The table lists the lattice parameter c, shear modulus, density and lattice parameter b of 15 crystals of space group P-1, calculated with rigid-ion Morse in LAMMPS.

```
crystal      c (Å)  shear modulus (GPa)  density (g/cm³)  b (Å)
Al2SiO5     7.8269                114.3             3.70   7.11
Li2TiCoO4   5.8638                 69.4             4.20   5.96
BaGe2O5     7.1967                 62.0             6.04   5.83
Zr2SiSnO8   5.5644                118.9             5.55   5.60
ZrTiSiSnO8  5.5117                122.2             5.28   5.54
MgGe2O5     6.9139                 62.6             4.93   5.51
Ti2GeSnO8   5.4811                134.5             5.45   5.47
ZnGe2O5     6.9851                 69.9             5.71   5.46
ZrSiGeSnO8  5.4721                131.3             5.76   5.39
SiGeSn2O8   5.4469                131.7             6.24   5.38
ZrSi2GeO8   5.2448                138.1             4.99   5.34
Li4GeO4     7.6724                 33.0             2.95   5.30
SiGe2SnO8   5.3487                143.9             5.98   5.30
Si2GeSnO8   5.2332                137.9             5.50   5.30
ZrGe2SnO8   4.9845                131.1             6.64   4.94
```

Al2SiO5 had the largest lattice parameter b, at 7.11 Å, and ZrGe2SnO8 the smallest, at 4.94 Å. Where the lattice parameter c was larger, the lattice parameter b was usually larger too. Li4GeO4 (lattice parameter c 7.6724 Å, lattice parameter b 5.30 Å) and ZrTiSiSnO8 (lattice parameter c 5.5117 Å, lattice parameter b 5.54 Å) did not fit: the crystal with the larger lattice parameter c had the smaller lattice parameter b. For the 11 entries that contain germanium, the mean lattice parameter b came to 5.38 Å. For the others it came to 6.05 Å.